## Density, volume per atom and band gap of crystals of three elements

For 14 crystals of three elements, the density, volume per atom and band gap given here were calculated with r2SCAN, using VASP 6.6.1.

| crystal | density (g/cm³) | volume per atom (Å³) | band gap (eV) |
|---|---|---|---|
| Zr2Al4C5 (R-3m) | 4.405 | 12.01 | 0.00 |
| ZnHgO2 (I4_1/amd) | 10.068 | 12.29 | 0.00 |
| ZrHf2C3 (P2/m) | 10.593 | 12.65 | 0.00 |
| AlCu2Ag (R3m) | 7.966 | 13.65 | 0.00 |
| ZnSnO2 (I-42d) | 5.862 | 15.30 | 0.32 |
| Ti3Ir2W3 (Pmm2) | 14.482 | 15.47 | 0.00 |
| Mg3Ni3P4 (P-43m) | 3.856 | 16.06 | 0.00 |
| ZrNiGe2 (P4/nmm) | 7.588 | 16.15 | 0.00 |
| Zr6FeS2 (P-62m) | 6.734 | 18.28 | 0.00 |
| Sr3CrN3 (P6_3/m) | 4.317 | 19.61 | 0.00 |
| NbRhPb (half-Heusler) | 10.947 | 20.38 | 1.01 |
| Cs2PdCl6 (Fm-3m) | 3.550 | 30.40 | 1.62 |
| Pb3TeSe2 (P2/m) | 8.023 | 31.29 | 0.50 |
| Rb4TeS (R-3m) | 3.054 | 45.45 | 2.16 |

In general, the band gap tends to be larger where the volume per atom is larger, though not in every case. Not every pair follows the pattern. For Sr3CrN3 and ZnSnO2, the volumes per atom are 19.61 Å³ and 15.30 Å³, so Sr3CrN3 has the larger volume per atom, yet the band gaps are 0.00 eV and 0.32 eV, and the band gap of Sr3CrN3 is the smaller one. Among these crystals, Rb4TeS has the largest volume per atom, at 45.45 Å³, and Zr2Al4C5 the smallest, at 12.01 Å³.